Computed formation energy and mean nearest-neighbour distance across crystals of two elements

Calculations with GPAW at the PBEsol level have now been completed for 6 crystals of two elements, and the table gives their formation energy and mean nearest-neighbour distance. As for the mean atomic mass, it is given by the formula rather than computed.

| crystal | mean atomic mass (u) | formation energy (eV/atom) | mean nearest-neighbour distance (Å) |
|---|---|---|---|
| Cs2Te (Pnma) | 131 | -1.0242 | 3.736 |
| MgHg (R-3m) | 112 | -0.2189 | 2.956 |
| MoP (Pnma) | 63 | -0.6810 | 2.447 |
| WS2 (Fd-3m) | 83 | -0.5401 | 2.413 |
| CoS2 (Pa-3) | 41 | -0.5306 | 2.219 |
| Si3C (P3m1) | 24 | 0.2845 | 2.023 |

Ranked by formation energy, Si3C stands at the top with 0.2845 eV/atom and Cs2Te at the bottom with -1.0242 eV/atom. In general, the formation energy is lower where the mean nearest-neighbour distance is larger, with some exceptions. The trend does not hold for MgHg and WS2. Although MgHg has the larger mean nearest-neighbour distance (2.956 Å against 2.413 Å), its formation energy is higher: -0.2189 eV/atom against -0.5401 eV/atom.